## Computed Young's modulus, minimum direct gap, longitudinal speed of sound and Debye temperature of crystals that contain phosphorus

The table lists the Young's modulus, minimum direct gap, longitudinal speed of sound and Debye temperature of 9 crystals that contain phosphorus, which we calculate with PBE in CP2K 2026.2.

<table>
<tr><th>crystal</th><th>Young's modulus (GPa)</th><th>minimum direct gap (eV)</th><th>longitudinal speed of sound (km/s)</th><th>elastic Debye temperature (K)</th></tr>
<tr><td>RuP2 (Pnnm)</td><td>338</td><td>1.0</td><td>7.8</td><td>644.0</td></tr>
<tr><td>BP (wurtzite)</td><td>368</td><td>2.8</td><td>11.4</td><td>1070.2</td></tr>
<tr><td>Al3AsP2 (I-4m2)</td><td>114</td><td>1.9</td><td>7.0</td><td>481.7</td></tr>
<tr><td>AlGaInP3 (Imm2)</td><td>105</td><td>1.3</td><td>5.9</td><td>392.8</td></tr>
<tr><td>GaPO4 (I-4)</td><td>49</td><td>4.8</td><td>4.3</td><td>344.8</td></tr>
<tr><td>Al2InSbP2 (P3m1)</td><td>86</td><td>0.4</td><td>5.3</td><td>335.9</td></tr>
<tr><td>AlP (wurtzite)</td><td>118</td><td>2.4</td><td>7.9</td><td>541.8</td></tr>
<tr><td>GaIn2AsP2 (Imm2)</td><td>86</td><td>0.2</td><td>4.7</td><td>301.4</td></tr>
<tr><td>AlB2P3 (I-4m2)</td><td>228</td><td>0.8</td><td>9.6</td><td>799.9</td></tr>
</table>

- BP shows the highest Young's modulus in the table (368 GPa), while GaPO4 shows the lowest (49 GPa).
- A higher Young's modulus tends to go with a higher longitudinal speed of sound in this set.
- An exception is RuP2, whose Young's modulus of 338 GPa is higher than that of AlP (118 GPa), while its longitudinal speed of sound, 7.8 km/s, is lower than that of AlP, 7.9 km/s.
- The mean Young's modulus reaches 80 GPa among the 3 crystals that contain gallium and 209 GPa among the rest.

Calculations of this kind do not show whether all of these crystals can be made, and some of them exist only on paper.